# Comparing crystals of space group P-4m2 that contain tungsten by Poisson's ratio and shear modulus

Using UPET and PET-OMAD-S, we calculated the Poisson's ratio and shear modulus for 8 crystals of space group P-4m2 that contain tungsten, and the table shows the results.

\begin{tabular}{lrr}
\hline
crystal & Poisson's ratio & shear modulus (GPa) \\
\hline
Al2W5Mo & 0.274 & 130 \\
NbAl2W5 & 0.283 & 116 \\
TaAl2W5 & 0.284 & 118 \\
TiAl2W5 & 0.288 & 109 \\
Hf3WO8 & 0.290 & 96 \\
Ta5Pt2W & 0.324 & 94 \\
TaPt2W5 & 0.352 & 94 \\
WSiC2 & 0.451 & 24 \\
\hline
\end{tabular}

Of all the crystals here, Al2W5Mo has the highest shear modulus (130 GPa) and WSiC2 the lowest (24 GPa). There is a clear tendency here for a higher Poisson's ratio to come with a lower shear modulus. Compare TaAl2W5 with NbAl2W5. TaAl2W5 has a higher Poisson's ratio, 0.284 against 0.283, and still its shear modulus, at 118 GPa, is higher than that of NbAl2W5, at 116 GPa. The 4 crystals that contain aluminium have a mean shear modulus of 118 GPa, compared with 77 GPa for the rest.